**Calculated change in volume per atom and distance to the site's neighbours for point defects in crystals that contain nitrogen**

For 9 point defects in crystals that contain nitrogen, we calculated the change in volume per atom and distance to the site's neighbours with MACE-MPA-0+D3(BJ) in MACE, and the results are collected below.

| crystal | crystal structure | defect | change in volume (%) | mean distance to neighbours (Å) |
|---|---|---|---|---|
| AlGa5N6 | P3m1 | As-doped, cell of 36 atoms | 4.4 | 2.2859 |
| Si2N2O | Cmc2_1 | Sb-doped, cell of 30 atoms | 3.5 | 2.0574 |
| Al5InN6 | P3m1 | 16.7% C | 2.5 | 1.9556 |
| ScAl2Ga3N6 | P3m1 | In-doped, cell of 36 atoms | 1.8 | 2.1356 |
| ZrNCl | R-3m | Br-doped, cell of 24 atoms | 0.9 | 3.0400 |
| Si2SnN4 | Cc | C-doped, cell of 28 atoms | 0.8 | 1.8194 |
| Al2GaN3 | Cm | Zn-doped, cell of 36 atoms | 0.1 | 2.0156 |
| Si2GeN4 | Pm | Al-doped, cell of 28 atoms | -0.1 | 1.8147 |
| ScAlN2 | P3m1 | 16.7% Si | -1.1 | 1.8025 |

In this set, ScAlN2 with 16.7% Si has the smallest distance to the site's neighbours, at 1.8025 Å, and Br-doped ZrNCl the largest distance to the site's neighbours, at 3.0400 Å. Crystals with a larger distance to the site's neighbours mostly show a larger change in volume per atom as well, with some exceptions. One exception is Br-doped ZrNCl against Sb-doped Si2N2O: Br-doped ZrNCl has the larger distance to the site's neighbours (3.0400 Å against 2.0574 Å), yet its change in volume per atom is smaller, at 0.9 % compared with 3.5 %.